## Table of Young's modulus, elastic constant C13 and formation energy for crystals of three elements

The table below lists Young's modulus, elastic constant C13 and formation energy for 7 crystals of three elements. All values were calculated with PBEsol in the unnamed plane-wave code.

```
crystal   structure  Young's modulus (GPa)  C13 (GPa)  formation energy (eV/atom)
Al4Bi3Sb       I4mm                   39.8       20.8                       0.080
NaZnP        P4/nmm                   71.5       24.2                      -0.410
NaInS2        I-42d                   24.0       28.8                      -0.873
BaMgAl3       I-4m2                   86.1       32.5                      -0.201
TiNbAl6      P4/mmm                  240.9       47.7                      -0.418
ThInTe       P4/nmm                   92.5       51.3                      -0.814
Ta2NbC3       P-3m1                  557.5      213.2                      -0.671
```

The Young's modulus ranges from 24.0 GPa for NaInS2 to 557.5 GPa for Ta2NbC3. Crystals with a higher elastic constant C13 mostly have a higher Young's modulus as well. It is a tendency, not a strict rule. Against this, NaInS2 has a higher elastic constant C13 than Al4Bi3Sb (28.8 GPa against 20.8 GPa). Its Young's modulus, 24.0 GPa, is lower than that of Al4Bi3Sb, 39.8 GPa.